The table lists the effective electron mass and effective hole mass of 7 crystals of four elements, calculated with MN15-L in VASP 6.6.1. Before these calculations, the structures had been relaxed using r2SCAN.

| crystal | structure | electron mass (mₑ) | hole mass (mₑ) |
|---|---|---|---|
| AlGa2AsP2 | I-4m2 | 0.344 | 0.286 |
| AlB2AsP2 | I-4m2 | 0.380 | 0.315 |
| SrCdSn2P4 | I-4 | 0.130 | 0.332 |
| MgCdSn2P4 | I-4 | 0.191 | 0.346 |
| Al2InSbP2 | Imm2 | 0.328 | 0.372 |
| CaCdSn2P4 | I-4 | 0.165 | 0.373 |
| Ta2PbBi2O9 | I4/mmm | 0.449 | 0.771 |

No clear trend links the effective electron mass to the effective hole mass among these crystals. Moving one element down its group gives the series MgCdSn2P4 0.346 mₑ, CaCdSn2P4 0.373 mₑ, SrCdSn2P4 0.332 mₑ. The effective hole mass goes up at some steps and down at others. The effective hole mass of Al2InSbP2, 0.372 mₑ, is close to that of CaCdSn2P4, 0.373 mₑ. Their effective electron mass, however, is quite different, at 0.328 mₑ and 0.165 mₑ. Of the crystals listed, Ta2PbBi2O9 has the largest effective hole mass (0.771 mₑ) and AlGa2AsP2 the smallest (0.286 mₑ).